## Calculated substitution energy, change in volume per atom and distance to the site's neighbours of lead-doped crystals

The following table gathers 15 lead-doped crystals. For each of them, the substitution energy, change in volume per atom and distance to the site's neighbours were obtained by calculation with PET-MAD-S 1.6 in UPET.

| crystal | crystal structure | defect | substitution energy (eV) | change in volume (%) | mean distance to neighbours (Å) |
|---|---|---|---|---|---|
| Bi | R-3m | Pb-doped, cell of 32 atoms | 0.2 | −0.258 | 3.34 |
| Al4C3 | C2/m | Pb-doped, +1.2% biaxial strain in the (11-20) plane, cell of 28 atoms | 4.7 | 2.137 | 2.22 |
| TaNb2VN4 | Pmm2 | Pb-doped, cell of 32 atoms | 7.5 | 3.033 | 2.39 |
| CaCuP | P6_3/mmc | Pb-doped, cell of 24 atoms | 2.5 | 5.752 | 2.64 |
| Al3In | I4/mmm | Pb-doped, cell of 32 atoms | 0.8 | 3.287 | 3.12 |
| GaInSbAs | R3m | Pb-doped, cell of 28 atoms | 0.9 | 1.246 | 2.81 |
| Ga3In2As5 | R3m | Pb-doped, cell of 30 atoms | 1.2 | 1.095 | 2.68 |
| La4InTe3 | I4/mmm | Pb-doped, cell of 32 atoms | −0.9 | −0.123 | 3.24 |
| CuAuSn2 | P-6m2 | Pb-doped, cell of 32 atoms | 0.1 | 0.739 | 2.95 |
| LaSbTe | Cmme | Pb-doped, +0.8% biaxial strain in the (110) plane, cell of 24 atoms | 0.6 | 0.307 | 3.36 |
| ZnAg2SnS4 | I-4 | Pb-doped, cell of 32 atoms | 1.1 | 0.937 | 2.53 |
| In6SbP5 | Pm | Pb-doped, cell of 24 atoms | 1.4 | 1.551 | 2.68 |
| In4Te3 | R-3m | Pb-doped, cell of 28 atoms | −0.2 | 1.474 | 3.22 |
| Mo | bcc | Pb-doped, cell of 32 atoms | 2.0 | 1.046 | 2.83 |
| ZrHfTiN3 | P3m1 | Pb-doped, cell of 24 atoms | 6.9 | 3.728 | 2.43 |

Of all the crystals in the table, Pb-doped CaCuP has the largest change in volume per atom, 5.752 %, and Pb-doped Bi the smallest, −0.258 %. Crystals with a higher substitution energy tend to have a larger change in volume per atom as well, though the rule is not without exceptions. Compare Pb-doped Mo with Pb-doped Al3In. The substitution energy is 2.0 eV for Pb-doped Mo and 0.8 eV for Pb-doped Al3In, so that of Pb-doped Mo is higher. Even so, the change in volume per atom of Pb-doped Mo, 1.046 %, is smaller than that of Pb-doped Al3In, 3.287 %. The 3 crystals that contain tellurium have a mean change in volume per atom of 0.553 %, the others one of 2.024 %.